Below are 16 crystals of space group I-4m2. Their mean nearest-neighbour distance and density come from SevenNet-0 calculations run in SevenNet 0.13.0.

| crystal | mean nearest-neighbour distance (Å) | density (g/cm³) |
|---|---|---|
| Si5C | 2.1429 | 2.6 |
| Sc3Ti2N3O4 | 1.9954 | 4.1 |
| MgZn2O3 | 1.9984 | 4.5 |
| TiNbAl2 | 2.7442 | 4.8 |
| Zr2TiSnO8 | 1.9281 | 5.0 |
| ScGeSbTe4 | 2.9498 | 5.7 |
| ZrVNiSi2 | 2.4679 | 5.8 |
| HfVO4 | 1.9852 | 6.3 |
| ZrHfO4 | 2.0849 | 6.3 |
| GeBiSbTe4 | 3.0406 | 6.4 |
| NbAl2Ru | 2.7566 | 6.6 |
| TiIrO4 | 1.9859 | 6.9 |
| HfGeO4 | 1.9500 | 6.9 |
| ZrVIrSi2 | 2.4835 | 8.3 |
| Au2PdPbO4 | 2.2215 | 10.9 |
| Co2PtIr | 2.6083 | 16.0 |

The mean nearest-neighbour distances do not follow the densities in any clear way in these data. The mean nearest-neighbour distance is largest for GeBiSbTe4 (3.0406 Å) and smallest for Zr2TiSnO8 (1.9281 Å).